Shear modulus, bulk modulus, formation energy and elastic constant C44 across crystals of two elements

This table gathers the shear modulus, bulk modulus, formation energy and elastic constant C44 of 9 crystals of two elements, all computed at the LAK level with VASP 6.6.1.

```
crystal,structure,shear modulus (GPa),bulk modulus (GPa),formation energy (eV/atom),C44 (GPa)
GaN,rock salt,115,184.4,-0.17,158.74
GaN,zinc blende,89,171.2,-0.69,142.03
AlP,zinc blende,57,90.5,-0.76,72.38
GaP,zinc blende,56,79.9,-0.58,70.84
InP,zinc blende,36,67.7,-0.47,49.44
GaAs,zinc blende,47,67.0,-0.49,59.65
SiSn,zinc blende,43,60.7,0.19,53.17
Mg3As2,P-3m1,23,58.0,-0.62,21.55
LiMg,CsCl type,19,27.8,-0.05,30.50
```

The elastic constant C44 ranges from 21.55 GPa for Mg3As2 to 158.74 GPa for GaN (rock salt). Broadly speaking, elastic constant C44 and shear modulus increase together in this table. One departure from the rule concerns LiMg and Mg3As2. Although LiMg has the higher elastic constant C44 (30.50 GPa, compared with 21.55 GPa), its shear modulus of 19 GPa is lower than the 23 GPa of Mg3As2.